The table below lists the Fermi velocity and maximum atomic spin moment of 20 crystals that contain cobalt. All values were calculated with PBEsol in VASP.

```
crystal,structure,mean Fermi velocity (×10⁵ m/s),max. spin moment of an atom (μB)
MnGaFeCo,F-43m,1.1,2.44
Co2MoGe,Heusler,1.6,0.86
Co2CuRu,Imm2,2.1,1.33
ZnCoSeO,P3m1,2.1,2.34
CoNiCuPt,Pmmm,2.3,1.77
CoNiCu,Imm2,2.3,1.65
TiCo2Cu,P3m1,2.4,1.58
Co2NiCu,P4/mmm,2.5,1.66
FeCoCu,P3m1,2.7,2.02
MnCoPdPt,Pmmm,2.7,3.33
CoNiPd2,Cm,2.7,1.92
Co2Rh,Immm,2.8,1.72
CoCuAg2,C2/m,2.8,1.65
Co2NiRu,P3m1,2.8,1.65
CoNiPtRu,P4mm,2.9,1.02
CoRh,CsCl type,2.9,2.03
CoCuRu,P3m1,2.9,1.28
CoCu3,Pmmm,3.1,1.45
CoPt3,Cu3Au type,3.4,1.90
CoAg2,CdI2 type,3.7,1.73
```

The Fermi velocity runs from 1.1 ×10⁵ m/s for MnGaFeCo up to 3.7 ×10⁵ m/s for CoAg2. The Fermi velocity does not follow the maximum atomic spin moment in any clear way for these crystals. Calculations of this kind say nothing about whether each of these crystals can be made, and some of them exist only on paper.